This table covers 8 point defects in crystals that contain tellurium. The substitution energy, gap between filled and empty levels, distance to the site's neighbours and change in volume per atom shown for each were computed with optB88-vdW, and the runs were done in CP2K 2026.2.

```
crystal       crystal structure                                                                 defect  substitution energy (eV)  gap between filled and empty levels (eV)  mean distance to neighbours (Å)  change in volume (%)
Cs2TeI6                   Fm-3m                                             Sb-doped, cell of 36 atoms                    −0.323                                     0.000                            3.004                  −0.5
WTe2                   P6_3/mmc                                             As-doped, cell of 24 atoms                     0.560                                     0.000                            2.558                  −1.8
WTeS                      P-3m1  As-doped, −2.25% biaxial strain in the (0001) plane, cell of 24 atoms                    −0.289                                     0.000                            2.581                  −1.5
Cd3Hg2Te3Se2                R3m                                             Sb-doped, cell of 30 atoms                     1.615                                     0.000                            2.800                  −0.2
SnSb2Te4                   R-3m                                             Se-doped, cell of 28 atoms                    −0.193                                     0.055                            2.917                  −1.0
Sb2TeSe2                    R3m                                              S-doped, cell of 35 atoms                    −0.160                                     0.362                            3.015                  −0.5
Bi2Te3                     R-3m                                              S-doped, cell of 35 atoms                    −0.209                                     0.465                            2.811                  −1.1
As2Te3                      P-1                                             Bi-doped, cell of 50 atoms                    −0.470                                     0.480                            3.059                   1.1
```

With almost equal distance to the site's neighbours (3.004 Å for Sb-doped Cs2TeI6, 3.015 Å for S-doped Sb2TeSe2), these two still differ clearly in gap between filled and empty levels: 0.000 eV against 0.362 eV. On the whole, a larger distance to the site's neighbours goes with a larger gap between filled and empty levels, but not in every case. Compare Sb-doped Cs2TeI6 and S-doped Bi2Te3. The distance to the site's neighbours is larger for Sb-doped Cs2TeI6 (3.004 Å against 2.811 Å), but the gap between filled and empty levels of Sb-doped Cs2TeI6 is smaller (0.000 eV against 0.465 eV), contrary to the trend. Defects are taken as neutral, and atoms removed or added are exchanged with the pure elements.